The table lists shear modulus and elastic constant C11 for 11 crystals that contain scandium, calculated with optB86b-vdW in VASP 6.6.1. The mean atomic mass is taken from the formula, not computed.

| crystal | structure | shear modulus (GPa) | mean atomic mass (u) | C11 (GPa) |
|---|---|---|---|---|
| ScAl3 | Cu3Au type | 69.9 | 31.48 | 179.63 |
| ScN | zinc blende | 43.4 | 29.48 | 175.03 |
| ScIn3 | Cu3Au type | 24.2 | 97.35 | 95.08 |
| Sc2InN3 | P-3m1 | 122.3 | 41.13 | 390.92 |
| ScSi3 | Cu3Au type | 43.2 | 32.30 | 132.25 |
| ScGa3 | Cu3Au type | 39.3 | 63.53 | 135.93 |
| Sc2AlN3 | P-3m1 | 155.1 | 26.49 | 442.41 |
| ScIr3 | Cu3Au type | 123.5 | 155.40 | 354.59 |
| ScN | rock salt | 164.4 | 29.48 | 422.47 |
| Sc4Al3Ru | Im-3m | 56.6 | 45.23 | 131.80 |
| YScN2 | P4/mmm | 139.3 | 40.47 | 366.76 |

- The highest elastic constant C11 belongs to Sc2AlN3, at 442.41 GPa, and the lowest elastic constant C11 to ScIn3, at 95.08 GPa.
- Sorting by elastic constant C11 roughly sorts by shear modulus as well, with higher shear moduli mostly among crystals of higher elastic constant C11.
- Not every pair fits. Although the elastic constant C11 of ScGa3 is higher than that of Sc4Al3Ru (135.93 GPa, 131.80 GPa), its shear modulus, 39.3 GPa, is lower than the 56.6 GPa of Sc4Al3Ru.
- The elastic constant C11 decreases at each step down the group: ScAl3 179.63 GPa, ScGa3 135.93 GPa, ScIn3 95.08 GPa.